Listed below are 14 crystals of space group I4mm. For each, the minimum optical phonon frequency, density and maximum zone-centre phonon frequency without LO shift were obtained by calculation with MACE-MPA-0 in MACE.

```
crystal     min. optical phonon at Γ (cm⁻¹)  density (g/cm³)  max. phonon at Γ, no LO shift (cm⁻¹)
LaGdCuO4                                106              7.3                                   483
CoIrRuSi6                                96              6.6                                   345
LaAl3Au                                  70              6.6                                   329
KFe2BiAs                                 47              6.4                                   230
In4BiSb3                                 32              6.9                                   140
La3ScCl4O4                              −33              4.9                                   562
TaNbSe5                                 −56              3.9                                   272
Ba4BiPS                                 −67              4.7                                   259
TaNbS5                                  −91              2.9                                   473
Sr3TiSnO7                              −134              5.4                                   721
WSnO5                                  −154              4.7                                   929
RbScTiO4                               −247              3.7                                   886
YScAlN3                                −292              4.7                                   686
NbWO5                                  −302              4.4                                   848
```

The highest density in the table belongs to LaGdCuO4, with 7.3 g/cm³, and the lowest to TaNbS5, with 2.9 g/cm³. The minimum optical phonon frequency and the density tend to rise together across the table. A counterexample is provided by TaNbS5 and YScAlN3. The minimum optical phonon frequency is −91 cm⁻¹ for TaNbS5 and −292 cm⁻¹ for YScAlN3, so that of TaNbS5 is higher. The density is 2.9 g/cm³ for TaNbS5 and 4.7 g/cm³ for YScAlN3, so that of TaNbS5 is lower. Of the crystals listed, 3 contain niobium. Their mean density is 3.7 g/cm³, while that of the others is 5.6 g/cm³.

Following the usual convention, an imaginary frequency is entered in the table as a negative number, and any such entry indicates that the structure in this form is not stable. Not all of these crystals are necessarily accessible in practice. Calculations of this kind do not settle the question, and some of the crystals exist only on paper.